**Calculated minimum direct gap, effective electron mass, effective hole mass and density of crystals of space group P3m1**

We calculated the minimum direct gap, effective electron mass, effective hole mass and density of 10 crystals of space group P3m1. The method was PBE, and the program was GPAW 26.7.0.

| crystal | minimum direct gap (eV) | electron mass (mₑ) | hole mass (mₑ) | density (g/cm³) |
|---|---|---|---|---|
| ZnCd3Se4 | 0.55 | 0.062 | 0.178 | 5.32 |
| MgZn2TeSe2 | 0.82 | 0.120 | 0.253 | 4.57 |
| AlGa5P6 | 1.35 | 0.167 | 0.259 | 3.66 |
| ZnCd2HgS4 | 0.66 | 0.096 | 0.276 | 5.20 |
| Al3InP4 | 1.65 | 0.391 | 0.365 | 2.99 |
| Mg6TeS5 | 1.31 | 0.255 | 0.467 | 2.43 |
| Mg6TeSe2S3 | 1.41 | 0.229 | 0.488 | 2.81 |
| Zn3BeS4 | 2.50 | 0.211 | 0.496 | 3.68 |
| ScAlGaN3 | 2.10 | 0.472 | 0.682 | 5.12 |
| SiC3O8 | 2.12 | 0.795 | 1.478 | 1.70 |

The density is highest for ZnCd3Se4 (5.32 g/cm³) and lowest for SiC3O8 (1.70 g/cm³). As a rule, the density is lower where the effective electron mass is larger. The rule does not always hold. Compare ScAlGaN3 and AlGa5P6: effective electron mass 0.472 mₑ and 0.167 mₑ, density 5.12 g/cm³ and 3.66 g/cm³. Here the crystal with the larger effective electron mass has the higher density, against the trend.